## Data set on crystals of space group Imm2: lattice thermal conductivity at 300 K, minimum optical phonon frequency and maximum zone-centre phonon frequency without LO shift

For 14 crystals of space group Imm2, the lattice thermal conductivity at 300 K, minimum optical phonon frequency and maximum zone-centre phonon frequency without LO shift were computed with r2SCAN using the unnamed plane-wave code, and the results are collected in the following table.

| crystal | lattice thermal conductivity at 300 K (W/(m K)) | min. optical phonon at Γ (cm⁻¹) | max. phonon at Γ, no LO shift (cm⁻¹) |
|---|---|---|---|
| Cd2HgTe3 | 1.5 | 24.90 | 149.48 |
| Ga2In3As5 | 15.5 | 49.85 | 251.82 |
| AuSi2P3 | 9.0 | 41.31 | 524.45 |
| Ga2InP3 | 48.7 | 81.65 | 379.74 |
| Ga2In3N5 | 59.0 | 83.42 | 659.25 |
| Al2Ga3N5 | 96.1 | 136.66 | 765.30 |
| Ga2Se3 | 7.7 | 52.17 | 280.09 |
| Ga3Sb2P | 22.1 | 59.79 | 350.76 |
| Ge5Sn | 28.0 | 66.81 | 284.17 |
| Ga2In3P5 | 38.2 | 62.25 | 366.35 |
| Al2Ga2InN5 | 79.4 | 103.00 | 768.30 |
| Al2Ga3P5 | 42.4 | 89.48 | 450.93 |
| MgCd2Te3 | 5.2 | 37.45 | 248.13 |
| In5AsP4 | 38.3 | 51.42 | 334.82 |

In general, the minimum optical phonon frequency is higher where the lattice thermal conductivity at 300 K is higher. This does not hold for Ga2In3As5 compared with Ga2Se3. With a higher lattice thermal conductivity at 300 K, 15.5 W/(m K) versus 7.7 W/(m K), Ga2In3As5 nonetheless has a lower minimum optical phonon frequency, 49.85 cm⁻¹ versus 52.17 cm⁻¹. The lowest minimum optical phonon frequency was calculated for Cd2HgTe3, 24.90 cm⁻¹, whereas Al2Ga3N5 reaches the highest minimum optical phonon frequency in the set, 136.66 cm⁻¹.